### Calculated change in volume per atom, distance to the site's neighbours and density of states near the Fermi level of silver-doped crystals that contain silicon

The table lists the change in volume per atom, distance to the site's neighbours and density of states near the Fermi level of 12 silver-doped crystals that contain silicon. All values were calculated with PBE in the unnamed plane-wave code.

\begin{tabular}{lrrrrr}
\hline
crystal & crystal structure & defect & change in volume (\%) & mean distance to neighbours (Å) & DOS within 0.4 eV of the Fermi level (states/eV per atom) \\
\hline
Ni4Si3Ge & R3 & Ag-doped, cell of 32 atoms & 3.07 & 2.7467 & 0.4 \\
ZrTi3Si4 & Pm & Ag-doped, cell of 32 atoms & 1.01 & 2.7186 & 0.5 \\
CoCuSi4 & R-3m & Ag-doped, cell of 24 atoms & 3.21 & 2.5589 & 0.3 \\
ZnSiAs2 & R3m & Ag-doped, cell of 28 atoms & 0.84 & 2.5071 & 0.2 \\
NiSi & Pnma & Ag-doped, cell of 32 atoms & 2.49 & 2.6030 & 0.3 \\
ZrWMo2Si4 & Pmm2 & Ag-doped, cell of 32 atoms & 0.67 & 2.6038 & 0.5 \\
HfTiSi2 & Pmc2\_1 & Ag-doped, cell of 32 atoms & 1.01 & 2.7788 & 0.4 \\
Ti3TaSi4 & Pmmm & Ag-doped, cell of 32 atoms & 0.92 & 2.8755 & 0.6 \\
CoNi4Si10 & Immm & Ag-doped, cell of 30 atoms & 3.93 & 2.5369 & 0.3 \\
TiVSiGe & Pmm2 & Ag-doped, cell of 32 atoms & 0.81 & 2.8304 & 0.8 \\
CoSi & CsCl type & Ag-doped, cell of 32 atoms & 3.19 & 2.5566 & 0.6 \\
CoNi3Si8 & Cmmm & Ag-doped, cell of 24 atoms & 4.68 & 2.5215 & 0.3 \\
\hline
\end{tabular}

A trend links the two properties. When the distance to the site's neighbours is larger, the density of states near the Fermi level is usually higher as well. Ag-doped Ni4Si3Ge and Ag-doped CoSi go against this trend. The distance to the site's neighbours of Ag-doped Ni4Si3Ge is larger (2.7467 Å against 2.5566 Å). Yet its density of states near the Fermi level is lower: 0.4 states/eV per atom against 0.6 states/eV per atom. Ag-doped HfTiSi2 and Ag-doped ZrTi3Si4 also break the trend. Ag-doped HfTiSi2 has the larger distance to the site's neighbours (2.7788 Å vs. 2.7186 Å), yet its density of states near the Fermi level is lower than that of Ag-doped ZrTi3Si4 (0.4 states/eV per atom vs. 0.5 states/eV per atom).